Calculated distance to the site's neighbours, change in volume per atom and substitution energy for zinc-doped crystals

The following table covers 9 zinc-doped crystals. It shows their calculated distance to the site's neighbours, change in volume per atom and substitution energy, obtained with PBEsol in the unnamed plane-wave code.

\begin{tabular}{lrrrrr}
\hline
crystal & crystal structure & defect & mean distance to neighbours (Å) & change in volume (\%) & substitution energy (eV) \\
\hline
LaHg & P4/mmm & Zn-doped, +3\% biaxial strain in the (001) plane, cell of 32 atoms & 3.5265 & -0.46 & 0.631 \\
ThAl2 & cubic Laves & Zn-doped, cell of 24 atoms & 2.7940 & -0.43 & 0.268 \\
In7As6P & R3 & Zn-doped, cell of 28 atoms & 2.4404 & -2.04 & 0.587 \\
Al5As2P3 & I-4m2 & Zn-doped, cell of 50 atoms & 2.4196 & -0.13 & 1.399 \\
CoNi2Si6 & Immm & Zn-doped, cell of 36 atoms & 2.4186 & 0.44 & 0.567 \\
AlCo2Si2 & P-3m1 & Zn-doped, cell of 45 atoms & 2.3783 & 0.02 & 0.943 \\
CaF2 & fluorite & Zn-doped, cell of 24 atoms & 2.2838 & -1.07 & 5.525 \\
Sc2GaInO6 & R3 & Zn-doped, cell of 40 atoms & 2.0888 & 0.59 & 3.077 \\
TiAl2O5 & Cmcm & Zn-doped, cell of 48 atoms & 2.0336 & 1.20 & 6.084 \\
\hline
\end{tabular}

Zn-doped LaHg has the largest distance to the site's neighbours in the table, 3.5265 Å. At the other end, Zn-doped TiAl2O5 has the smallest distance to the site's neighbours, 2.0336 Å. Sorting the rows by substitution energy reveals a pattern. Crystals whose substitution energy is higher tend to have a distance to the site's neighbours that is smaller, though not in every case. The tendency does not hold everywhere. Take Zn-doped LaHg and Zn-doped CoNi2Si6. The substitution energy of Zn-doped LaHg is 0.631 eV and that of Zn-doped CoNi2Si6 is 0.567 eV, so Zn-doped LaHg has the higher substitution energy. Even so, the distance to the site's neighbours of Zn-doped LaHg is larger than that of Zn-doped CoNi2Si6, 3.5265 Å compared with 2.4186 Å.

Two points apply to the defects. They are neutral, and their energies are for exchange of atoms with the pure elements.